This table gives calculated density and volume per atom for 15 crystals of space group P-62m. The method is MACE-MPA-0, and the program is MACE. Mean atomic masses are given by the formula of each crystal and are not results of the calculations.

| crystal | density (g/cm³) | volume per atom (Å³) | mean atomic mass (u) |
|---|---|---|---|
| HfReSi | 13.7 | 15.9 | 130.9 |
| TaC | 13.1 | 12.2 | 96.5 |
| Hf2P | 12.0 | 17.9 | 129.3 |
| NiRu2 | 11.1 | 13.0 | 86.9 |
| TiWGe | 10.7 | 15.8 | 101.4 |
| ZrReSi | 10.4 | 16.2 | 101.8 |
| InAg5 | 9.7 | 18.7 | 109.0 |
| TmAgGe | 9.5 | 20.3 | 116.5 |
| FeCo5 | 8.7 | 11.1 | 58.4 |
| MnRuAs | 8.5 | 15.0 | 77.0 |
| Fe6Ge2B | 8.1 | 11.2 | 54.6 |
| Zr6MnTe2 | 7.4 | 21.3 | 95.3 |
| Co2Si | 7.3 | 11.1 | 48.7 |
| ScRuP | 6.5 | 15.1 | 59.0 |
| CaCdSn | 5.6 | 26.6 | 90.4 |

As a rule, though not without exceptions, a larger volume per atom goes with a higher mean atomic mass in this table. CaCdSn and HfReSi go against the tendency. With 26.6 Å³ against 15.9 Å³, the volume per atom of CaCdSn is larger, while its mean atomic mass, 90.4 u, is lower than that of HfReSi, 130.9 u.